The table lists the bulk modulus, shear modulus and Poisson's ratio of 14 crystals that contain indium. All values were calculated with PET-MAD-S 1.6 in UPET.

```
crystal	structure	bulk modulus (GPa)	shear modulus (GPa)	Poisson's ratio
Al5InSb6	Pmm2	49.36	25.04	0.2830
AlGa2InBi2As2	Pm	49.80	27.72	0.2652
InBP2	R3m	88.24	49.51	0.2637
Na2InBr2Cl	P3m1	21.79	10.59	0.2908
AlInP2	P-4m2	71.82	36.91	0.2806
Ga2InSbP2	Imm2	62.13	34.21	0.2674
Al2In2BiAs3	Pm	54.58	27.44	0.2847
Ga5In2As7	Cm	59.65	35.62	0.2499
Al5In2Sb6As	Cm	50.03	26.08	0.2780
GaIn3Cd2S8	C2	34.95	16.17	0.2996
Al5InSb2As4	Pm	58.97	31.94	0.2706
AlInBiP	Pmm2	53.66	25.21	0.2969
In2TeS	Cm	24.62	16.36	0.2280
AlInP2	Cm	71.44	37.71	0.2756
```

The range of shear modulus runs from 10.59 GPa for Na2InBr2Cl up to 49.51 GPa for InBP2. Crystals with a higher bulk modulus tend to have a higher shear modulus as well. AlInBiP and AlGa2InBi2As2 are an exception. AlInBiP has a higher bulk modulus than AlGa2InBi2As2 (53.66 GPa and 49.80 GPa), but a lower shear modulus (25.21 GPa and 27.72 GPa). Crystals that contain phosphorus (5 of them) average 36.71 GPa in shear modulus, against 24.11 GPa for the remainder.